## Longitudinal speed of sound, Poisson's ratio and Young's modulus of crystals of space group P2_13: calculated values

Calculations with PET-OMAD-S in UPET gave the longitudinal speed of sound, Poisson's ratio and Young's modulus for 11 crystals of space group P2_13, which are tabulated below.

| crystal | longitudinal speed of sound (km/s) | Poisson's ratio | Young's modulus (GPa) |
|---|---|---|---|
| IrSbTe | 4.5 | 0.2510 | 189.53 |
| GaPd | 4.6 | 0.3417 | 135.38 |
| IrSbSe | 4.6 | 0.2594 | 193.20 |
| IrSbS | 5.0 | 0.2557 | 218.28 |
| IrAsSe | 5.1 | 0.2349 | 246.91 |
| CoSbS | 5.7 | 0.2223 | 211.82 |
| NiAsS | 5.8 | 0.2701 | 164.60 |
| CoAsS | 6.6 | 0.2136 | 251.38 |
| AlCo | 6.7 | 0.3054 | 201.55 |
| TcSi | 6.8 | 0.3070 | 265.37 |
| CoSi | 7.5 | 0.2745 | 305.84 |

Within this set of crystals, the longitudinal speed of sound showed no clear dependence on the Poisson's ratio. The calculations placed GaPd at the top of the range in Poisson's ratio, with 0.3417, and CoAsS at the bottom, with 0.2136.